# Computed densities of states near the Fermi level of crystals of three elements

Calculations with GPAW at the PW91 level supply the densities of states near the Fermi level of the 9 crystals of three elements assembled in the table. Structural relaxation preceded the calculations and was performed with PBE. Only the mean atomic mass is independent of the calculations, being determined by the formula alone.

```json
[
  {"crystal": "Ta3AgW4", "structure": "Pm", "DOS within 0.2 eV of the Fermi level (states/eV per atom)": 0.72, "mean atomic mass (u)": 173.26},
  {"crystal": "Au7SiGe", "structure": "P3m1", "DOS within 0.2 eV of the Fermi level (states/eV per atom)": 0.31, "mean atomic mass (u)": 164.39},
  {"crystal": "Ga2SbP", "structure": "P3m1", "DOS within 0.2 eV of the Fermi level (states/eV per atom)": 0.06, "mean atomic mass (u)": 73.05},
  {"crystal": "NiBiO3", "structure": "P4mm", "DOS within 0.2 eV of the Fermi level (states/eV per atom)": 0.34, "mean atomic mass (u)": 63.13},
  {"crystal": "TaVS5", "structure": "I4mm", "DOS within 0.2 eV of the Fermi level (states/eV per atom)": 0.60, "mean atomic mass (u)": 56.03},
  {"crystal": "ScAlAs2", "structure": "R-3m", "DOS within 0.2 eV of the Fermi level (states/eV per atom)": 0.19, "mean atomic mass (u)": 55.45},
  {"crystal": "NaFeAs", "structure": "P4/nmm", "DOS within 0.2 eV of the Fermi level (states/eV per atom)": 0.64, "mean atomic mass (u)": 51.25},
  {"crystal": "ZnCuS2", "structure": "Pmc2_1", "DOS within 0.2 eV of the Fermi level (states/eV per atom)": 0.67, "mean atomic mass (u)": 48.26},
  {"crystal": "CrMoB8", "structure": "C2/m", "DOS within 0.2 eV of the Fermi level (states/eV per atom)": 0.11, "mean atomic mass (u)": 23.44}
]
```

At one end of the range of densities of states near the Fermi level stands Ta3AgW4 with 0.72 states/eV per atom, at the other Ga2SbP with 0.06 states/eV per atom. Across the table, the density of states near the Fermi level and the mean atomic mass appear largely unrelated.